**Point defects in crystals that contain selenium, outward shift of the neighbours, defect formation energy and maximum shift of a host atom from calculation**

Listed are 10 point defects in crystals that contain selenium with their outward shift of the neighbours, defect formation energy and maximum shift of a host atom, as calculated with PBEsol in Quantum ESPRESSO 7.5.

| crystal | crystal structure | defect | mean outward shift of neighbours (Å) | defect formation energy (eV) | max. shift of a host atom (Å) |
|---|---|---|---|---|---|
| Nb5Se4 | I4/m | Nb vacancy (7-fold site), cell of 26 atoms | -0.07 | -0.98 | 0.146 |
| Cr2CdSe4 | spinel | Cd vacancy, cell of 27 atoms | -0.10 | 1.60 | 0.108 |
| Pb2SeS | Pmmm | Se-on-S antisite, +0.75% biaxial strain in the (100) plane, cell of 32 atoms | 0.05 | -0.02 | 0.051 |
| YHSe | P-6m2 | Se vacancy, cell of 23 atoms | -0.04 | 4.20 | 0.100 |
| Al3InHg2Se8 | C2 | Se vacancy (site 1 of 4), cell of 27 atoms | -0.28 | 2.18 | 1.489 |
| In2CdSe4 | P-42m | In-on-Cd antisite, cell of 28 atoms | -0.02 | 0.71 | 0.042 |
| SrTiSeO2 | P4mm | Ti-on-Sr antisite, cell of 30 atoms | -0.16 | 1.43 | 0.189 |
| Ti6SeS5 | P-6m2 | S vacancy (site 1 of 3), cell of 35 atoms | 0.05 | 4.39 | 0.054 |
| CdHg3Se4 | P-42m | Cd vacancy, −0.5% biaxial strain in the (001) plane, cell of 31 atoms | -0.27 | 2.62 | 0.273 |
| InAgSe2 | P-4m2 | Ag-on-In antisite, cell of 32 atoms | -0.04 | 1.71 | 0.069 |

A larger maximum shift of a host atom tends to go with a smaller outward shift of the neighbours. The tendency does not hold for the S vacancy in Ti6SeS5 and the In-on-Cd antisite in In2CdSe4: the maximum shift of a host atom of the S vacancy in Ti6SeS5 is larger (0.054 Å against 0.042 Å), while its outward shift of the neighbours is larger (0.05 Å against -0.02 Å). Defect energies are for neutral defects, with atoms exchanged with the pure elements.